Crystals of space group Pm-3m that contain carbon: formation energy and lattice parameter a

The table lists the formation energy and lattice parameter a of 17 crystals of space group Pm-3m that contain carbon, calculated with PBEsol in Quantum ESPRESSO 7.5. The mean atomic mass column reflects the formula of each crystal, not a computed value.

| crystal | formation energy (eV/atom) | mean atomic mass (u) | a (Å) |
|---|---|---|---|
| Ta3WC4 | -0.464 | 96.84 | 4.41 |
| TaMo3C4 | -0.110 | 64.61 | 4.36 |
| Nb4C3N | -0.791 | 52.71 | 4.43 |
| Zr4C3N | -1.236 | 51.87 | 4.64 |
| Zr3NbC4 | -0.862 | 51.83 | 4.61 |
| ZnCo3C | -0.044 | 50.84 | 3.68 |
| ZnNi3C | -0.089 | 50.69 | 3.72 |
| Fe3NiC | 0.075 | 47.65 | 3.69 |
| Ti3WC4 | -0.762 | 46.94 | 4.30 |
| TiNb3C4 | -0.734 | 46.83 | 4.41 |
| Ti3TaC4 | -0.936 | 46.57 | 4.34 |
| AlNi3C | -0.219 | 43.01 | 3.73 |
| MgNi3C | -0.158 | 42.48 | 3.77 |
| Sc3ZnC | -0.441 | 42.45 | 4.45 |
| AlFe3C | -0.228 | 41.31 | 3.71 |
| Ti3NbC4 | -0.883 | 35.57 | 4.34 |
| V4C3N | -0.708 | 31.73 | 4.10 |

In general, where the formation energy is higher, the lattice parameter a is smaller. Sc3ZnC and Ti3TaC4 go the other way. Sc3ZnC has the higher formation energy, -0.441 eV/atom against -0.936 eV/atom, and still its lattice parameter a is larger, 4.45 Å against 4.34 Å. V4C3N and TaMo3C4 form another counterexample. TaMo3C4 carries the higher formation energy of the two, -0.110 eV/atom to -0.708 eV/atom, yet TaMo3C4 ends up with a larger lattice parameter a, 4.36 Å versus 4.10 Å. The lattice parameter a ranges from 3.68 Å for ZnCo3C up to 4.64 Å for Zr4C3N.